# Films that contain aluminium and their electron affinity, minimum direct gap and ionisation energy

The table lists the electron affinity, minimum direct gap and ionisation energy of 6 films that contain aluminium, calculated with PBE in GPAW. The crystal structures had been relaxed beforehand with a different method, PBEsol.

| crystal | crystal structure | film | electron affinity (eV) | minimum direct gap (eV) | ionisation energy (eV) |
|---|---|---|---|---|---|
| AlGaO3(100) | – | 12 Å, Al at the surface | 3.574 | 3.2 | 6.80 |
| LiAlO2(11-20) | R-3m | 8.4 Å | 2.252 | 3.5 | 5.79 |
| AlInP2(11-20) | P3m1 | 4.0 Å | 3.533 | 2.2 | 5.62 |
| AlGaSbP(11-20) | R3m | 4.1 Å | 3.656 | 1.7 | 5.34 |
| InAlN2(11-20) | P3m1 | 8.3 Å | 4.238 | 1.0 | 5.27 |
| Al2Ga3Sb5(100) | Imm2 | 8.7 Å | 3.814 | 0.7 | 4.49 |

Across the table, the minimum direct gap spans from 0.7 eV for Al2Ga3Sb5(100) up to 3.5 eV for LiAlO2(11-20). Crystals with a larger minimum direct gap tend to have a higher ionisation energy as well. LiAlO2(11-20) and AlGaO3(100) run against this tendency. LiAlO2(11-20) has the larger minimum direct gap of the two (3.5 eV against 3.2 eV), yet its ionisation energy is lower (5.79 eV against 6.80 eV).